## Calculated density of states near the Fermi level and substitution energy of phosphorus-doped crystals that contain oxygen

The following table gives the density of states near the Fermi level and substitution energy of 10 phosphorus-doped crystals that contain oxygen, as calculated with PBEsol in Quantum ESPRESSO 7.5.

| crystal | crystal structure | defect | DOS within 0.4 eV of the Fermi level (states/eV per atom) | substitution energy (eV) |
|---|---|---|---|---|
| ZnCuO2 | P3m1 | P-doped, cell of 36 atoms | 0.624 | 1.8 |
| IrO2 | Pa-3 | P-doped, cell of 24 atoms | 0.581 | 1.8 |
| OsO2 | P4_2/mnm | P-doped, cell of 24 atoms | 0.534 | 3.4 |
| CuO | P4_2/mmc | P-doped, cell of 32 atoms | 0.510 | 2.0 |
| IrRuO4 | Cmmm | P-doped, −1.5% biaxial strain in the (100) plane, cell of 24 atoms | 0.508 | 3.0 |
| Ti2CO | R-3m | P-doped, cell of 28 atoms | 0.429 | 2.0 |
| Re2MoO9 | Cmmm | P-doped, cell of 24 atoms | 0.374 | 7.0 |
| KLaTa2O6 | P4/mmm | P-doped, cell of 30 atoms | 0.294 | 5.6 |
| Mg2Ag2CO | R3m | P-doped, −0.8% biaxial strain in the (0001) plane, cell of 24 atoms | 0.251 | -2.3 |
| Ga2CO | P3m1 | P-doped, cell of 36 atoms | 0.101 | -1.4 |

For these crystals, the density of states near the Fermi level was not a useful guide to the substitution energy, as the two showed no clear relation. A mean density of states near the Fermi level of 0.260 states/eV per atom was found for the 3 crystals that contain carbon, and one of 0.489 states/eV per atom for the rest. Of the crystals in the table, P-doped ZnCuO2 had the highest density of states near the Fermi level, at 0.624 states/eV per atom, and P-doped Ga2CO the lowest, at 0.101 states/eV per atom.